This page gathers volume per atom and density for 11 crystals of space group R-3m. None of these numbers are measured. They come from r2SCAN+rVV10 calculations run in the unnamed plane-wave code. Unlike the other columns, the mean atomic mass is taken from the formula and not from the calculations.

| crystal | mean atomic mass (u) | volume per atom (Å³) | density (g/cm³) |
|---|---|---|---|
| Bi | 209.0 | 35.49 | 9.78 |
| Cd2Sb3As | 110.8 | 26.18 | 7.03 |
| BePb2P2 | 97.1 | 23.27 | 6.93 |
| WS2 | 82.7 | 17.98 | 7.63 |
| LaAgS2 | 77.7 | 22.83 | 5.65 |
| As | 74.9 | 21.89 | 5.67 |
| Ca2PdS3 | 47.1 | 21.52 | 3.64 |
| Be2As3P | 45.6 | 17.76 | 4.27 |
| TiPtF6 | 44.6 | 10.84 | 6.84 |
| Li2TlH3 | 36.9 | 18.88 | 3.24 |
| GeSnH6 | 24.7 | 9.42 | 4.35 |

- The highest density in the table belongs to Bi (9.78 g/cm³). The lowest density belongs to Li2TlH3 (3.24 g/cm³).
- If you compare pairs of crystals, the one with the higher mean atomic mass mostly also has the higher density.
- Compare LaAgS2 with TiPtF6: LaAgS2 has a higher mean atomic mass (77.7 u versus 44.6 u), and still its density of 5.65 g/cm³ is lower than the 6.84 g/cm³ of TiPtF6.
- Why is LaAgS2 less dense than TiPtF6 when its atoms are heavier? The answer lies entirely in the volume. Each atom in LaAgS2 takes up 22.83 Å³, in TiPtF6 only 10.84 Å³.